# Calculated gap between filled and empty levels and maximum atomic spin moment for point defects in crystals that contain boron

For 10 point defects in crystals that contain boron, the gap between filled and empty levels and maximum atomic spin moment were calculated with PBEsol in SIESTA, and the results are collected below. Before these calculations, the structures were relaxed with r2SCAN, which is not the method used for the values themselves.

```
crystal  crystal structure                                     defect  gap between filled and empty levels (eV)  max. spin moment of an atom (μB)
BN             zinc blende                 Cd-doped, cell of 54 atoms                                     0.000                              0.13
Ga2B3N5                 Cm  N vacancy (site 2 of 5), cell of 29 atoms                                     0.000                              0.21
CuBC4N4              P-43m                 In-doped, cell of 40 atoms                                     0.000                              0.25
AlBN2                  R3m  N vacancy (next to 1 B), cell of 27 atoms                                     0.279                              0.27
Al3B4N7                R3m                                    4.76% C                                     0.000                              0.48
BPO4                   I-4                B vacancy, cell of 29 atoms                                     0.613                              0.59
ZrBN2Cl              I-4m2                  C-doped, cell of 25 atoms                                     0.567                              0.60
BSbO4             I4_1/amd                                   12.5% Mo                                     0.000                              0.71
B3BiO6                  C2  B vacancy (4-fold site), cell of 29 atoms                                     0.389                              0.72
CrBO3                 R-3c                  P-doped, cell of 40 atoms                                     0.882                              2.80
```

On the whole, the maximum atomic spin moment is larger where the gap between filled and empty levels is larger, although the rule is not strict. The N vacancy in AlBN2 and BSbO4 with 12.5% Mo provide a counterexample. The gap between filled and empty levels of the N vacancy in AlBN2 is larger (0.279 eV against 0.000 eV), but the maximum atomic spin moment of the N vacancy in AlBN2 is smaller (0.27 μB against 0.71 μB).